This table reports calculated formation energy, mean nearest-neighbour distance and lattice parameter c for 6 crystals of space group C2 that contain tin. The calculations used r2SCAN in GPAW.

<table>
<tr><th>crystal</th><th>formation energy (eV/atom)</th><th>mean nearest-neighbour distance (Å)</th><th>c (Å)</th></tr>
<tr><td>Ge7Sn5</td><td>0.177</td><td>2.5856</td><td>7.53</td></tr>
<tr><td>Si11Sn</td><td>0.043</td><td>2.3733</td><td>7.83</td></tr>
<tr><td>Hg2GeSnAs2P2</td><td>−0.021</td><td>2.4582</td><td>5.92</td></tr>
<tr><td>ZrGeSn2Se4S4</td><td>−0.628</td><td>2.3767</td><td>8.45</td></tr>
<tr><td>Si2GeSnO8</td><td>−2.245</td><td>1.6663</td><td>7.18</td></tr>
<tr><td>Si2SnO6</td><td>−2.444</td><td>1.6590</td><td>5.66</td></tr>
</table>

The data show a tendency for the formation energy to be higher in crystals whose mean nearest-neighbour distance is larger. Hg2GeSnAs2P2 and Si11Sn depart from this tendency. Hg2GeSnAs2P2 has the larger mean nearest-neighbour distance (2.4582 Å against 2.3733 Å), yet its formation energy (−0.021 eV/atom) is lower than that of Si11Sn (0.043 eV/atom).